Crystals that contain sulfur: shear modulus, longitudinal speed of sound, mean nearest-neighbour distance and Debye temperature

We ran MACE-MPA-0 calculations in MACE for 10 crystals that contain sulfur, and the table gives their shear modulus, longitudinal speed of sound, mean nearest-neighbour distance and Debye temperature.

| crystal | shear modulus (GPa) | longitudinal speed of sound (km/s) | mean nearest-neighbour distance (Å) | elastic Debye temperature (K) |
|---|---|---|---|---|
| CdPb2S3 (P-3m1) | 20.0 | 3.5 | 2.884 | 194.45 |
| Cd4Te2SeS (Pm) | 13.7 | 3.3 | 2.684 | 169.32 |
| Ba3CaRu2S9 (P-3m1) | 14.2 | 4.3 | 2.601 | 211.60 |
| SrHf2PbS6 (Amm2) | 26.4 | 3.9 | 2.592 | 244.25 |
| Mg2Cd4Se3S3 (P3m1) | 15.2 | 4.0 | 2.586 | 211.45 |
| NaLiTa2S6 (Cmmm) | 34.7 | 5.0 | 2.521 | 329.70 |
| MnHgS2 (Cm) | 12.7 | 3.4 | 2.464 | 177.23 |
| ZrS2 (I-42d) | 8.0 | 2.9 | 2.436 | 178.26 |
| MnAsS (Pnma) | 9.7 | 3.1 | 2.366 | 182.23 |
| Fe2SbAsS2 (Pc) | 89.5 | 6.1 | 2.277 | 484.31 |

Knowing the mean nearest-neighbour distance of a crystal in this table tells little about its Debye temperature. The largest mean nearest-neighbour distance in the table belongs to CdPb2S3, at 2.884 Å. At the other end is Fe2SbAsS2, with 2.277 Å.